### Point defects in crystals that contain sulfur, computed maximum shift of a host atom, gap between filled and empty levels and defect formation energy

6 point defects in crystals that contain sulfur are listed below with their maximum shift of a host atom, gap between filled and empty levels and defect formation energy. All values were calculated with rev-vdW-DF2 in VASP.

| crystal | crystal structure | defect | max. shift of a host atom (Å) | gap between filled and empty levels (eV) | defect formation energy (eV) |
|---|---|---|---|---|---|
| W2SeS3 | P3m1 | F interstitial, cell of 25 atoms | 0.5 | 0.0 | 1.8 |
| Mo4Te3SeS4 | Cm | Te-on-S antisite (site 2 of 4), cell of 24 atoms | 0.2 | 0.6 | 1.1 |
| GaIn3Se2S2 | R3m | Ga vacancy, +2.4% biaxial strain in the (0001) plane, cell of 31 atoms | 1.2 | 0.0 | 2.2 |
| BiSbTe2S | Cm | Sb vacancy (6-fold site), cell of 29 atoms | 0.2 | 0.0 | 2.0 |
| Sn2SeS3 | P3m1 | Kr interstitial, cell of 25 atoms | 0.5 | 0.5 | 2.7 |
| MoSeS | P6_3mc | Se-on-S antisite, cell of 24 atoms | 0.0 | 0.7 | 0.5 |

A larger gap between filled and empty levels mostly goes with a smaller maximum shift of a host atom in this table. The Kr interstitial in Sn2SeS3 has a larger gap between filled and empty levels than the Sb vacancy in BiSbTe2S (0.5 eV against 0.0 eV). Its maximum shift of a host atom is nevertheless larger: 0.5 Å against 0.2 Å.